Calculated volume per atom and maximum zone-centre phonon frequency without LO shift of crystals of three elements

The following table gives calculated values of volume per atom and maximum zone-centre phonon frequency without LO shift for 9 crystals of three elements. The calculations were carried out in the unnamed code at the PBEsol level.

| crystal | structure | volume per atom (Å³) | max. phonon at Γ, no LO shift (cm⁻¹) |
|---|---|---|---|
| Sc2BN3 | P4/mmm | 10.120 | 925.5 |
| HfSnO4 | P4/mmm | 10.854 | 655.7 |
| Ta2MoN3 | P-6 | 11.026 | 673.2 |
| La2Ti2O7 | Cmc2_1 | 12.434 | 799.3 |
| Ti3P2N2 | P2_1/m | 14.897 | 762.6 |
| HfTaAl4 | F-43m | 16.147 | 536.0 |
| Ag2ClF | P4/mmm | 17.375 | 260.4 |
| Ga3AlAs4 | R3m | 22.711 | 366.4 |
| GaIn6As7 | R3m | 27.414 | 245.0 |

- The volume per atom spans a range from 10.120 Å³ for Sc2BN3 up to 27.414 Å³ for GaIn6As7.
- On the whole, the volume per atom is smaller where the maximum zone-centre phonon frequency without LO shift is higher, even if not every pair of crystals follows this pattern.
- Not all crystals follow the trend, as La2Ti2O7 and HfSnO4 show. The maximum zone-centre phonon frequency without LO shift is higher for La2Ti2O7 (799.3 cm⁻¹ versus 655.7 cm⁻¹), but the volume per atom of La2Ti2O7, 12.434 Å³, is larger than that of HfSnO4, 10.854 Å³.
- Splitting the table into the 3 crystals that contain nitrogen and the rest, we obtain mean volume per atom values of 12.014 Å³ and 17.822 Å³, respectively.